Using the unnamed code and r2SCAN+D3(BJ), we obtained the effective electron mass, mean nearest-neighbour distance and formation energy of 7 crystals that contain gallium, listed in the table that follows.

```
crystal      structure  electron mass (mₑ)  mean nearest-neighbour distance (Å)  formation energy (eV/atom)
Al3GaTe10           P1                0.46                               2.6595                      -0.355
Ga2S5             C2/m                0.35                               2.2687                      -0.517
ScGaIn2O6           R3                0.31                               2.0248                      -2.405
GaIn3S4             Pm                0.20                               2.4417                      -0.763
Ga4TeSe2S         P3m1                0.17                               2.4513                      -0.612
GaCdCuS3            Cc                0.15                               2.3017                      -0.766
AlGa2In3Sb6         Cm                0.04                               2.6922                      -0.188
```

Crystals with a larger mean nearest-neighbour distance tend to have a higher formation energy as well, though not necessarily without exceptions. One departure concerns GaIn3S4 and Ga2S5. With 2.4417 Å, GaIn3S4 has a larger mean nearest-neighbour distance than Ga2S5 with 2.2687 Å, but its formation energy is lower: -0.763 eV/atom compared with -0.517 eV/atom. Looking at the mean nearest-neighbour distance, the largest value belongs to AlGa2In3Sb6 (2.6922 Å) and the smallest to ScGaIn2O6 (2.0248 Å).